# Computed band gap, net spin moment per atom and volume per atom across crystals that contain hydrogen

The band gap, net spin moment per atom and volume per atom of 12 crystals that contain hydrogen were computed in VASP 6.6.1 at the PBE level and are listed here.

\begin{tabular}{lrrrr}
\hline
crystal & structure & band gap (eV) & net moment per atom (μB) & volume per atom (Å³) \\
\hline
PtMoPb2H12 & C2/m & 0.0 & 0.14 & 11.9 \\
K2FeAgH6 & P4/mmm & 0.0 & 0.22 & 12.4 \\
HfTiFe2H2 & Amm2 & 0.0 & 0.07 & 10.3 \\
LaCeH6 & R-3m & 0.0 & 0.13 & 10.4 \\
LaNdH6 & R-3m & 0.0 & 0.39 & 10.2 \\
FeHSe2 & Pnnm & 0.0 & 0.23 & 14.3 \\
ZrFeH2 & Cmmm & 0.0 & 0.00 & 9.1 \\
ZrCo2H4 & I4\_1/a & 0.0 & 0.34 & 7.6 \\
SmH3O3 & P6\_3/m & 0.0 & 0.71 & 9.5 \\
ErH2 & fluorite & 0.0 & 0.81 & 11.9 \\
CoH2SeO5 & C2/c & 0.5 & 0.33 & 11.1 \\
Cr2PbAs2H2O10 & C2/m & 0.8 & 0.35 & 11.8 \\
\hline
\end{tabular}

Across the table, the band gap says little about the volume per atom. Band gaps from PBE typically fall short of measured values.